Point defects in crystals that contain gallium: maximum gap near the Fermi level and outward shift of the neighbours

We calculated the maximum gap near the Fermi level and outward shift of the neighbours of 13 point defects in crystals that contain gallium with r2SCAN, using VASP 6.6.1. The results are given in the table.

| crystal | crystal structure | defect | max. gap near the Fermi level (eV) | mean outward shift of neighbours (Å) |
|---|---|---|---|---|
| AlGaO3 | R32 | Al vacancy, cell of 39 atoms | 4.2 | 0.18 |
| Ga2O3 | Ia-3 | Ga vacancy (site 2 of 2), cell of 39 atoms | 3.0 | 0.18 |
| Al5GaN6 | P3m1 | N vacancy (site 2 of 6), cell of 47 atoms | 2.8 | −0.04 |
| ZnGa2O4 | spinel | Ga-on-Zn antisite, cell of 28 atoms | 2.8 | −0.05 |
| AlGa2As3 | Cmc2_1 | Ga-on-Al antisite, cell of 24 atoms | 1.2 | 0.00 |
| Ga4Se3S | – | Se-on-Ga antisite (site 4 of 4), sheet, cell of 32 atoms | 0.9 | 0.23 |
| BaGa4Se7 | Pc | Se vacancy (site 4 of 7), cell of 23 atoms | 0.9 | −0.18 |
| Al3Ga2InN6 | Cm | Ga vacancy (site 1 of 2), cell of 23 atoms | 0.8 | 0.23 |
| Al2GaBAs4 | Pm | Ga vacancy, cell of 31 atoms | 0.5 | −0.19 |
| GaP | R-3m | Ga vacancy, cell of 27 atoms | 0.5 | 0.01 |
| Ga2In4As3P3 | Cm | As-on-P antisite (site 3 of 3), cell of 24 atoms | 0.5 | 0.05 |
| AlGaInSb3 | Cm | Ga-on-In antisite (site 1 of 2), cell of 24 atoms | 0.5 | −0.12 |
| GaAlAs2 | Cm | As-on-Ga antisite (site 3 of 3), cell of 36 atoms | 0.4 | 0.14 |

The maximum gap near the Fermi level ranges from 0.4 eV for the As-on-Ga antisite in GaAlAs2 to 4.2 eV for the Al vacancy in AlGaO3. In this set, the maximum gap near the Fermi level does not follow the outward shift of the neighbours in any clear way. Crystals that contain oxygen (3 of them) have a mean maximum gap near the Fermi level of 3.3 eV, compared with 0.9 eV for the others.